Calculations with PBEsol in the unnamed plane-wave code gave the mean nearest-neighbour distance and surface energy of the 6 films that contain boron listed here.

```
crystal	crystal structure	film	mean nearest-neighbour distance (Å)	surface energy (J/m²)
Ga2BSbAs2(11-20)	P3m1	5.8 Å	2.27	0.8
EuB6(110)	Pm-3m	11.7 Å	1.85	3.2
HfB2(10-11)	P6/mmm	19.2 Å	2.02	3.3
RuB2(100)	Pmmn	4.3 Å	1.86	3.1
LaNiBP(100)	P4/nmm	12.1 Å	2.16	1.2
MgB2(10-11)	P6/mmm	12.7 Å	1.95	2.0
```

The table showed a tendency for crystals of larger mean nearest-neighbour distance to have a lower surface energy. The tendency did not hold for HfB2(10-11) and RuB2(100). With a larger mean nearest-neighbour distance (2.02 Å against 1.86 Å), HfB2(10-11) nevertheless had the higher surface energy of the two (3.3 J/m² against 3.1 J/m²). No crystal in the table exceeded Ga2BSbAs2(11-20) in mean nearest-neighbour distance, which came to 2.27 Å, and none fell below EuB6(110), at 1.85 Å.